We calculated the change in volume per atom, maximum gap near the Fermi level and maximum atomic spin moment for 16 point defects in crystals that contain zinc with PBEsol in the unnamed plane-wave code. The results are given in the table.

```
crystal    crystal structure                      defect  change in volume (%)  max. gap near the Fermi level (eV)  max. spin moment of an atom (μB)
MgZn4O5                 C2/m  Ni-doped, cell of 30 atoms                 −0.57                                 0.9                              1.51
Mg2ZnO3                P-3m1  Cu-doped, cell of 54 atoms                 −0.12                                 1.9                              0.62
ZnO                 wurtzite                     4.17% N                 −0.07                                 0.6                              0.25
ZnCdSn2O6                 R3  In-doped, cell of 40 atoms                  0.20                                 1.1                              0.08
ZnTe             zinc blende  Cr-doped, cell of 32 atoms                  0.31                                 0.7                              3.61
ZnSiO3                  Imm2                     5.56% N                  0.58                                 1.8                              0.45
Mg2ZnSe2S             Cmc2_1  Sb-doped, cell of 48 atoms                  1.07                                 1.4                              0.26
TiZnO3                   R3c  In-doped, cell of 40 atoms                  1.36                                 2.8                              0.11
ZnGeN2                Pna2_1  Ag-doped, cell of 32 atoms                  1.62                                 1.3                              0.24
MgZnGe2O6                 R3  Ag-doped, cell of 40 atoms                  1.79                                 1.8                              0.41
Zn2GaNO2              Cmc2_1  Cd-doped, cell of 36 atoms                  1.95                                 0.6                              0.25
MgZn2O3                 Pmm2                    12.5% Ag                  2.33                                 0.9                              0.27
Zn4SiSnO8              F-43m   P-doped, cell of 56 atoms                  2.54                                 0.8                              0.24
MgZn2Te3                Imm2  Bi-doped, cell of 30 atoms                  3.04                                 0.8                              0.26
ZnGeO3                  Pnma   P-doped, cell of 40 atoms                  4.32                                 0.3                              0.30
ZnAlNO                Pmc2_1  As-doped, cell of 32 atoms                  4.87                                 0.6                              0.26
```

The largest maximum atomic spin moment in the table belonged to Cr-doped ZnTe, at 3.61 μB, while In-doped ZnCdSn2O6 had the smallest maximum atomic spin moment, at 0.08 μB. Comparing the columns for change in volume per atom and maximum atomic spin moment revealed no clear tendency in either direction.